Band gaps for crystals that contain oxygen

This table holds calculated band gaps for 9 crystals that contain oxygen. The method is PBE, and the program is Quantum ESPRESSO 7.5. Structural relaxation used a different method, PBEsol. Unlike the other columns, mean atomic mass is taken from the formula rather than calculated. PBE usually gives band gaps smaller than those measured.

```
crystal    structure  mean atomic mass (u)  band gap (eV)
La2AlGaO6       I4/m                 47.05           3.57
Cd2AgBiO4     Pmc2_1                 75.71           0.69
SnO2        fluorite                 50.24           0.16
HfCrNO           R3m                 65.12           0.00
LiTi8O13         R-3                 27.18           0.00
TaVBi2O10       Amm2                 57.85           0.00
LiMg2O4         Imma                 17.08           0.00
HfGe3O8         Immm                 43.70           1.71
GeO2          P6_322                 34.88           3.34
```

Sorting by band gap leaves the mean atomic mass without a clear pattern.